### Computed effective electron mass, effective hole mass, c-axis phonon-limited hole mobility at 300 K and mean nearest-neighbour distance for crystals of space group P3m1

This table gives calculated values, not measured ones: the effective electron mass, effective hole mass, c-axis phonon-limited hole mobility at 300 K and mean nearest-neighbour distance of 15 crystals of space group P3m1, obtained with r2SCAN in VASP. The mobility also draws on other calculations: HSE06 bands from VASP, and GGA electron–phonon couplings from Quantum ESPRESSO. Calculations of this kind do not show whether all of these crystals can be made, and some of them exist only on paper.

| crystal | electron mass (mₑ) | hole mass (mₑ) | c-axis phonon-limited hole mobility at 300 K (cm²/(V s)) | mean nearest-neighbour distance (Å) |
|---|---|---|---|---|
| GaB2SbP2 | 0.3 | 0.230 | 461 | 2.12 |
| Y2AlInN4 | 0.2 | 0.480 | 0 | 2.09 |
| ZnBeTe2 | 0.4 | 0.333 | 145 | 2.51 |
| YAgS2 | 0.9 | 0.998 | 25 | 2.57 |
| TiSi2C3 | 0.9 | 0.553 | 37 | 1.91 |
| InSiCN | 0.2 | 0.540 | 46 | 1.90 |
| Al2BAsP2 | 0.2 | 0.322 | 38 | 2.22 |
| Al2InAsP2 | 0.3 | 0.292 | 60 | 2.42 |
| Zn2BeSeS2 | 0.2 | 0.395 | 7 | 2.24 |
| MgSnPbS3 | 0.3 | 0.236 | 273 | 2.79 |
| Al2BAs3 | 0.1 | 0.244 | 145 | 2.27 |
| ZnCdTe2 | 0.1 | 0.261 | 68 | 2.70 |
| Sc2AlInN4 | 0.3 | 0.632 | 0 | 2.03 |
| AlB2SbP2 | 0.4 | 0.277 | 201 | 2.13 |
| Al2InAs3 | 0.1 | 0.217 | 43 | 2.48 |

In general, the effective hole mass falls as the c-axis phonon-limited hole mobility at 300 K rises, although not in every case. Counter to this tendency, the effective hole mass of AlB2SbP2 (0.277 mₑ) is larger than that of Al2InAs3 (0.217 mₑ), even though the c-axis phonon-limited hole mobility at 300 K of AlB2SbP2 is higher (201 cm²/(V s) vs 43 cm²/(V s)). For the 4 crystals that contain boron, the mean c-axis phonon-limited hole mobility at 300 K comes to 211 cm²/(V s). The remaining crystals average 64 cm²/(V s).